# The minimum direct gaps of crystals that contain tellurium from calculation

The table lists the minimum direct gaps of 13 crystals that contain tellurium, calculated with MS2 in VASP. The calculations were carried out on structures relaxed with PBEsol. Unlike the other columns, the mean atomic mass was derived from the formula rather than calculated.

```
crystal	mean atomic mass (u)	minimum direct gap (eV)
Mg6TeSeS4 (P3m1)	40.05	1.8
Na2YTe2F (Cmmm)	68.18	1.6
Rb2YTe2F (Cmmm)	89.01	1.6
Li2YTe2F (Cmmm)	62.83	1.3
MoTeN3F3 (Cm)	40.32	1.2
NaSbTe2 (R-3m)	99.99	1.2
Li2SnPbTe4 (I-4)	106.27	1.0
Hg3Pb3TeSe2S3 (P31m)	133.76	0.7
Ge6Te5S (P1)	92.15	0.6
W2MoTeO12 (Pmmm)	48.95	0.4
Sn4TeSe2S5 (Cm)	76.72	0.4
Ge2TeSe (R-3m)	87.96	0.2
Ca6P2TeC (P4/mmm)	44.20	0.2
```

Grouping the crystals showed a mean minimum direct gap of 1.5 eV for the 3 that contain yttrium, against 0.8 eV for all others. The minimum direct gap and the mean atomic mass did not follow each other in any evident way.